Here we list 10 crystals that contain aluminium together with their mean nearest-neighbour distance and density of states near the Fermi level. The values are results of rSCAN calculations that we run in GPAW 26.7.0. The mean atomic mass needs no calculation, since the formula fixes it.

```
crystal     structure  mean nearest-neighbour distance (Å)  mean atomic mass (u)  DOS within 0.2 eV of the Fermi level (states/eV per atom)
AlP          P6_3/mmc                                 2.34                    29                                                      0.101
Li2AlRh         F-43m                                 2.59                    36                                                      0.316
ZnAlCo   half-Heusler                                 2.42                    50                                                      0.533
Al2Pd    antifluorite                                 2.56                    53                                                      0.367
NbAl          WC type                                 2.87                    60                                                      0.577
ZnAlPd   half-Heusler                                 2.55                    66                                                      0.389
AlPd        CsCl type                                 2.65                    67                                                      0.299
NbAlRu2       Heusler                                 2.66                    81                                                      0.045
Al2Pt    antifluorite                                 2.56                    83                                                      0.372
Al2WMo           C2/m                                 2.69                    83                                                      0.486
```

Across the table, mean nearest-neighbour distance and density of states near the Fermi level vary without a clear pattern between them.